Calculated densities of states near the Fermi level for crystals that contain gallium

Listed are 12 crystals that contain gallium with their densities of states near the Fermi level, as calculated in GPAW with RPBE. Relaxation of the structures had been done with PBE, ahead of the calculations listed here. The mean atomic mass came from the formula, not from the calculations.

\begin{tabular}{lrr}
\hline
crystal & DOS within 0.2 eV of the Fermi level (states/eV per atom) & mean atomic mass (u) \\
\hline
Ga2Co3Ag3 (Pmmm) & 0.761 & 80.0 \\
AlGaCoRu (P4mm) & 0.596 & 64.2 \\
Ga2GeTe4 (I-4m2) & 0.591 & 103.2 \\
GaMoSi (P3\_212) & 0.515 & 64.6 \\
Ga2Ni3Ag3 (Pmmm) & 0.438 & 79.9 \\
NbGaGeC (R3m) & 0.432 & 61.8 \\
Nb3Ga2 (P4/mbm) & 0.409 & 83.6 \\
GaCoCuAs (Pmn2\_1) & 0.405 & 66.8 \\
Ta3Ga2 (P4/mbm) & 0.320 & 136.5 \\
GaCu6Bi (P-6m2) & 0.307 & 82.5 \\
GaAu (Pnma) & 0.257 & 133.3 \\
Ga2AsN (P3m1) & 0.135 & 57.1 \\
\hline
\end{tabular}

Of the crystals listed, Ga2Co3Ag3 had the highest density of states near the Fermi level, 0.761 states/eV per atom, and Ga2AsN the lowest density of states near the Fermi level, 0.135 states/eV per atom. Sorting by density of states near the Fermi level gave no clear order in mean atomic mass. Crystals that contain cobalt, 3 in all, averaged 0.587 states/eV per atom in density of states near the Fermi level, against 0.378 states/eV per atom for the remaining ones. Whether every crystal listed here can actually be made was not established by these calculations. Some are known only as calculated structures.